## Comparison of electron affinity and surface energy relative to the bulk and H2 across films that contain silicon

The table lists the electron affinity and surface energy relative to the bulk and H2 of 6 films that contain silicon, calculated with r2SCAN in GPAW.

| crystal | crystal structure | film | electron affinity (eV) | surface energy against bulk and H2 (J/m²) |
|---|---|---|---|---|
| SiC(10-10) | wurtzite | 8.0 Å, H-capped | 1.76 | -0.008 |
| Si5Sn(11-20) | P3m1 | 4.0 Å, H-capped | 2.90 | 0.119 |
| SiSn(010) | Imm2 | 3.7 Å, H-capped | 3.23 | 0.186 |
| SiGe2(100) | C2/m | 17.8 Å, H-capped | 3.43 | 0.268 |
| Si3Sn(110) | C2/m | 11.6 Å, H-capped | 3.56 | 0.253 |
| SiGe(010) | Ama2 | 11.1 Å, H-capped | 3.59 | 0.573 |

The largest electron affinity in the table belongs to SiGe(010) (3.59 eV), the smallest to SiC(10-10) (1.76 eV). Where the electron affinity is larger, the surface energy relative to the bulk and H2 is mostly higher too. An exception is Si3Sn(110). With a larger electron affinity than SiGe2(100) (3.56 eV and 3.43 eV), it has the lower surface energy relative to the bulk and H2 (0.253 J/m² and 0.268 J/m²). With almost equal electron affinities, 3.56 eV for Si3Sn(110) and 3.59 eV for SiGe(010), the two crystals still differ markedly in surface energy relative to the bulk and H2: 0.253 J/m² against 0.573 J/m².